This section turns to 7 crystals of space group I-43m, whose density, band gap and mean nearest-neighbour distance were computed with PBE as implemented in VASP and are listed in the table that follows. The mean atomic mass requires no calculation, since it is fixed by the chemical formula alone.

| crystal | density (g/cm³) | band gap (eV) | mean atomic mass (u) | mean nearest-neighbour distance (Å) |
|---|---|---|---|---|
| In | 6.8 | 0.00 | 115 | 3.18 |
| NbTl3Se4 | 6.5 | 2.11 | 128 | 2.74 |
| Tl3AsSe4 | 6.5 | 0.74 | 125 | 2.71 |
| Tl3SbS4 | 5.8 | 1.44 | 108 | 2.69 |
| Na3SbSe4 | 3.9 | 0.97 | 63 | 2.74 |
| Ca4Al6O13 | 2.5 | 3.94 | 23 | 1.88 |
| Si | 2.1 | 1.34 | 28 | 2.36 |

The largest mean nearest-neighbour distance in the table is found for In, namely 3.18 Å, and the smallest for Ca4Al6O13, namely 1.88 Å. On the whole, crystals with a larger mean nearest-neighbour distance also tend to have a higher density, although the tendency is not without exceptions. The comparison between Na3SbSe4 and Tl3AsSe4 does not fit this picture. The mean nearest-neighbour distance of Na3SbSe4 is 2.74 Å, larger than the 2.71 Å of Tl3AsSe4, but the density of Na3SbSe4 is lower, at 3.9 g/cm³ compared with 6.5 g/cm³. Although the mean nearest-neighbour distance of Tl3AsSe4 (2.71 Å) is almost identical to that of Na3SbSe4 (2.74 Å), the two differ markedly in density, with 6.5 g/cm³ against 3.9 g/cm³.